Mean nearest-neighbour distance and Poisson's ratio of crystals that contain lanthanum

Below are the mean nearest-neighbour distance and Poisson's ratio of 12 crystals that contain lanthanum, all computed with LDA using CP2K 2026.2.

| crystal | mean nearest-neighbour distance (Å) | Poisson's ratio |
|---|---|---|
| LaTe (rock salt) | 3.18 | 0.34 |
| LaSe (rock salt) | 3.00 | 0.33 |
| LaNi2Cu3 (Cmmm) | 2.49 | 0.32 |
| LaPb3 (Cu3Au type) | 3.41 | 0.32 |
| LaAsI6 (R3) | 2.89 | 0.30 |
| La3Al (Cu3Au type) | 3.46 | 0.29 |
| LaTe (CsCl type) | 3.35 | 0.28 |
| La3Sn (Cu3Au type) | 3.50 | 0.28 |
| LaBi (rock salt) | 3.26 | 0.27 |
| LaN (rock salt) | 2.62 | 0.27 |
| LaAl2 (cubic Laves) | 2.99 | 0.22 |
| LaB6 (Pm-3m) | 1.84 | 0.20 |

Of all entries, LaTe (rock salt) has the highest Poisson's ratio (0.34) and LaB6 the lowest Poisson's ratio (0.20). Across these crystals, Poisson's ratio and mean nearest-neighbour distance do not follow each other in any clear way.